The table listed the maximum shift of a host atom and outward shift of the neighbours of 8 indium vacancies, calculated with MACE-MPA-0 in MACE.

```
crystal	crystal structure	defect	max. shift of a host atom (Å)	mean outward shift of neighbours (Å)
In5Sb2AsP2	Cm	In vacancy (site 2 of 5), cell of 29 atoms	2.328	-0.6
AlIn5Sb6	Pmm2	In vacancy (site 3 of 3), cell of 23 atoms	0.452	-0.4
AlGa3In2As6	Pm	In vacancy (site 1 of 2), cell of 23 atoms	0.426	-0.4
Al2In3Sb2As3	R3m	In vacancy (next to 3 As and 1 Sb), cell of 29 atoms	0.370	-0.3
GaInSbAs	Pm	In vacancy (site 2 of 3), cell of 23 atoms	0.364	-0.3
InAgSe2	I-42d	In vacancy, cell of 31 atoms	0.291	-0.2
AlIn2N3	P3m1	In vacancy (site 3 of 4), cell of 35 atoms	0.111	0.1
MnIn2FeO6	P-6m2	In vacancy, cell of 29 atoms	0.365	0.3
```

The In vacancy in In5Sb2AsP2 showed the largest maximum shift of a host atom in the table (2.328 Å), while the smallest maximum shift of a host atom, 0.111 Å, was found for the In vacancy in AlIn2N3. The table showed a tendency for crystals of larger maximum shift of a host atom to have a smaller outward shift of the neighbours. An exception was the In vacancy in MnIn2FeO6: its maximum shift of a host atom of 0.365 Å was larger than the 0.291 Å of the In vacancy in InAgSe2, yet its outward shift of the neighbours, 0.3 Å, was larger than that of the In vacancy in InAgSe2, -0.2 Å.